The transverse speed of sound, mean nearest-neighbour distance and density of crystals of two elements from calculation

Listed below are the transverse speed of sound, mean nearest-neighbour distance and density of 11 crystals of two elements. All values were calculated with PET-OMAD-S in UPET.

| crystal | structure | transverse speed of sound (km/s) | mean nearest-neighbour distance (Å) | density (g/cm³) |
|---|---|---|---|---|
| Ag3Hg | Cu3Au type | 1.7 | 2.9143 | 12.434 |
| Cu5Pt | P2/m | 2.2 | 2.5104 | 11.745 |
| AlW | Cmmm | 2.7 | 2.6898 | 11.626 |
| SrHf5 | P2/m | 1.4 | 3.0646 | 11.343 |
| HfN | wurtzite | 2.5 | 2.0904 | 11.139 |
| Zn3Ag5 | Amm2 | 1.7 | 2.7678 | 9.815 |
| Ni4Mo | I4/m | 3.1 | 2.5036 | 9.768 |
| NbMo | P4/mmm | 2.5 | 2.7550 | 9.590 |
| ZrS2 | Pca2_1 | 3.0 | 2.5257 | 4.418 |
| V2O5 | Pmmn | 2.8 | 1.6885 | 3.359 |
| SiO2 | P4_12_12 | 4.1 | 1.6206 | 2.239 |

The crystals with a higher transverse speed of sound mostly have a smaller mean nearest-neighbour distance. One exception is ZrS2, whose transverse speed of sound (3.0 km/s) is higher than that of HfN (2.5 km/s) while its mean nearest-neighbour distance (2.5257 Å) is larger than that of HfN (2.0904 Å). Likewise, AlW has a higher transverse speed of sound than Cu5Pt (2.7 km/s vs. 2.2 km/s) but a larger mean nearest-neighbour distance (2.6898 Å vs. 2.5104 Å). Among these crystals, SiO2 has the highest transverse speed of sound, at 4.1 km/s, and SrHf5 the lowest transverse speed of sound, at 1.4 km/s.